**Point defects in crystals that contain oxygen: maximum gap near the Fermi level and maximum atomic spin moment**

LDA calculations in SIESTA 5.4.2 gave the maximum gap near the Fermi level and maximum atomic spin moment listed here for 13 point defects in crystals that contain oxygen. Each structure was first relaxed with PBE.

```
crystal    crystal structure                                      defect  max. gap near the Fermi level (eV)  max. spin moment of an atom (μB)
YAlO3                   R-3c                  Zn-doped, cell of 40 atoms                                 5.0                               0.1
HfSiO4                 F-43m                  In-doped, cell of 24 atoms                                 4.5                               0.1
LiTa2AgO6                 R3                Ag vacancy, cell of 39 atoms                                 2.5                               0.1
Mg2SnO4                 Imma                  Al-doped, cell of 28 atoms                                 2.5                               0.2
MgO                    Pm-3n                  Au-doped, cell of 24 atoms                                 1.7                               0.3
ScInO3                   R32                Sc vacancy, cell of 39 atoms                                 2.6                               0.5
BaZrO3                I4/mcm                Zr vacancy, cell of 29 atoms                                 2.8                               0.5
MgZnSn2O6                 R3  Sn vacancy (site 1 of 2), cell of 39 atoms                                 1.5                               0.5
NbBO4               I4_1/amd                Nb vacancy, cell of 35 atoms                                 1.8                               0.6
YTaO4                   P2/c                                     3.12% N                                 2.8                               0.6
MgZnO2                    Cm                                     16.7% N                                 0.8                               0.8
WO3                   P4/nmm            W interstitial, cell of 33 atoms                                 0.7                               1.8
Ti3NiO6                   R3                  Co-doped, cell of 40 atoms                                 0.3                               2.1
```

In most pairs of crystals, the one with the larger maximum gap near the Fermi level has the smaller maximum atomic spin moment. Compare YTaO4 with 3.12% N and Au-doped MgO: the maximum gap near the Fermi level is 2.8 eV against 1.7 eV, so larger for YTaO4 with 3.12% N, but the maximum atomic spin moment of YTaO4 with 3.12% N, 0.6 μB, is larger than the 0.3 μB of Au-doped MgO.